# Crystals that contain hafnium, calculated formation energy, minimum direct gap and volume per atom

The following table contains calculated formation energy, minimum direct gap and volume per atom for 11 crystals that contain hafnium. The calculations used PBE+D3(BJ) as implemented in GPAW.

| crystal | structure | formation energy (eV/atom) | minimum direct gap (eV) | volume per atom (Å³) |
|---|---|---|---|---|
| ZrHfS4 | P-3m1 | -1.6968 | 1.4 | 21.66 |
| ZrHfN2Cl2 | C2/m | -1.9506 | 2.3 | 17.02 |
| HfSnF8 | P2 | -2.9825 | 4.1 | 13.67 |
| HfSn3Se6S2 | P3m1 | -0.6718 | 0.9 | 24.52 |
| ZrHfSe2S2 | Pm | -1.5182 | 0.6 | 23.11 |
| ZrHfCl8 | P2 | -1.9553 | 3.6 | 27.26 |
| Hf2TiSnS8 | Pm | -1.3073 | 0.6 | 21.14 |
| Zr2HfSeS5 | P3m1 | -1.6363 | 1.0 | 22.09 |
| Hf3SnSe8 | P-3m1 | -1.0533 | 1.0 | 24.80 |
| Zr2Hf3S10 | P-3m1 | -1.6980 | 1.4 | 21.66 |
| HfSnS4 | P-3m1 | -1.1284 | 1.6 | 22.05 |

The minimum direct gap tends to fall as the formation energy rises across the table. Hf3SnSe8 departs from this tendency: its formation energy is higher than that of ZrHfSe2S2 (-1.0533 eV/atom against -1.5182 eV/atom), yet its minimum direct gap is larger (1.0 eV against 0.6 eV). Another exception concerns HfSnS4 and Zr2HfSeS5. The formation energy of HfSnS4, -1.1284 eV/atom, is higher than that of Zr2HfSeS5, -1.6363 eV/atom, yet the minimum direct gap of HfSnS4, 1.6 eV, is larger than that of Zr2HfSeS5, 1.0 eV. For the 7 crystals that contain sulfur, the minimum direct gap averages 1.1 eV. The remaining crystals average 2.8 eV.